The table below lists the maximum zone-centre phonon frequency without LO shift, minimum optical phonon frequency and effective hole mass of 14 crystals that contain cadmium. I calculate all values with PBEsol in GPAW.

<table>
<tr><th>crystal</th><th>structure</th><th>max. phonon at Γ, no LO shift (cm⁻¹)</th><th>min. optical phonon at Γ (cm⁻¹)</th><th>hole mass (mₑ)</th></tr>
<tr><td>BaCdC2O6</td><td>R-3m</td><td>1411.27</td><td>-108.0</td><td>1.950</td></tr>
<tr><td>ScCdPS</td><td>R3m</td><td>339.66</td><td>43.9</td><td>1.689</td></tr>
<tr><td>CdCO3</td><td>R-3c</td><td>1370.69</td><td>94.2</td><td>1.615</td></tr>
<tr><td>K2CdSiS4</td><td>I-42m</td><td>518.92</td><td>47.3</td><td>1.475</td></tr>
<tr><td>Na2CdSiS4</td><td>I-42m</td><td>526.11</td><td>59.5</td><td>1.268</td></tr>
<tr><td>CdCu2SiSe2S2</td><td>Fmm2</td><td>458.31</td><td>48.2</td><td>0.373</td></tr>
<tr><td>CdPbSe2</td><td>Pmn2_1</td><td>166.82</td><td>32.0</td><td>0.350</td></tr>
<tr><td>LiAlCd2Te4</td><td>I-42m</td><td>318.69</td><td>40.6</td><td>0.308</td></tr>
<tr><td>MgZnCdSe3</td><td>P3m1</td><td>299.05</td><td>37.9</td><td>0.282</td></tr>
<tr><td>MgCdTe2</td><td>R3m</td><td>250.38</td><td>32.0</td><td>0.254</td></tr>
<tr><td>AlCd2CuTe4</td><td>I-42m</td><td>296.32</td><td>44.5</td><td>0.186</td></tr>
<tr><td>ZnCdTe2</td><td>R3m</td><td>176.95</td><td>33.8</td><td>0.159</td></tr>
<tr><td>MgCdHgTe3</td><td>P3m1</td><td>252.04</td><td>22.5</td><td>0.108</td></tr>
<tr><td>Ga2CdSiAs4</td><td>I-42m</td><td>385.21</td><td>56.7</td><td>0.066</td></tr>
</table>

Crystals with a larger effective hole mass mostly have a higher maximum zone-centre phonon frequency without LO shift as well, though not without exception. Compare CdPbSe2 with Ga2CdSiAs4. The effective hole mass is 0.350 mₑ for CdPbSe2 and 0.066 mₑ for Ga2CdSiAs4. The maximum zone-centre phonon frequency without LO shift is 166.82 cm⁻¹ and 385.21 cm⁻¹. So CdPbSe2 has the larger effective hole mass and yet the lower maximum zone-centre phonon frequency without LO shift. The effective hole mass ranges from 0.066 mₑ for Ga2CdSiAs4 up to 1.950 mₑ for BaCdC2O6.

A negative phonon frequency in this table stands for an imaginary frequency. It indicates that the structure does not remain stable in this form.